### Computed band gap, density and minimum optical phonon frequency for a set of crystals that contain oxygen

The following table holds the band gap, density and minimum optical phonon frequency of 8 crystals that contain oxygen. The values come from calculations in VASP with PBEsol.

| crystal | band gap (eV) | density (g/cm³) | min. optical phonon at Γ (cm⁻¹) |
|---|---|---|---|
| LuSc2BiO6 (P4/mmm) | 1.21 | 7.4 | -231.1 |
| SrLiHfBiO6 (F-43m) | 1.75 | 7.0 | -210.2 |
| Sr2PtSO6 (C2/m) | 1.86 | 5.9 | 105.9 |
| ZrTi2GeO8 (Cmmm) | 1.87 | 5.0 | -52.7 |
| VAlO4 (I4_1/a) | 1.84 | 4.0 | -118.9 |
| CsPTeH2O3 (Cm) | 2.67 | 3.7 | 65.2 |
| Li5SbO5 (C2/m) | 3.08 | 3.7 | 174.3 |
| Li2MgC2O6 (R-3) | 4.46 | 2.6 | 119.1 |

In the table, the minimum optical phonon frequency of Li5SbO5 (174.3 cm⁻¹) is the highest, and that of LuSc2BiO6 (-231.1 cm⁻¹) the lowest. As a tendency, the crystals with the larger band gaps also have the higher minimum optical phonon frequencies. The tendency does not hold for ZrTi2GeO8 compared with Sr2PtSO6. Although the band gap of ZrTi2GeO8 is larger, at 1.87 eV against 1.86 eV, its minimum optical phonon frequency of -52.7 cm⁻¹ is lower than the 105.9 cm⁻¹ of Sr2PtSO6. A similar band gap does not imply a similar minimum optical phonon frequency: Sr2PtSO6 has 1.86 eV and 105.9 cm⁻¹, VAlO4 has 1.84 eV and -118.9 cm⁻¹. In the table of phonon frequencies, a negative value stands for an imaginary mode. Such a mode shows that the structure is unstable as given.